Each of the 8 crystals of space group P2_1/c in the table was calculated with HSE06+D3(BJ) in the unnamed plane-wave code, and the columns give the resulting minimum direct gap and density.

| crystal | minimum direct gap (eV) | density (g/cm³) |
|---|---|---|
| ZnH6C2 | 5.69 | 1.810 |
| HgH6C2 | 5.39 | 3.891 |
| CdH6C2 | 5.02 | 2.524 |
| C5F4 | 4.07 | 1.963 |
| H3C4O | 3.85 | 1.353 |
| H3C4S | 3.53 | 1.500 |
| ZnH10C10Br4N2 | 2.86 | 2.470 |
| HC5SIO | 1.79 | 2.709 |

The largest minimum direct gap in the table belongs to ZnH6C2 (5.69 eV), the smallest to HC5SIO (1.79 eV). Sorting by density gives no clear order in minimum direct gap.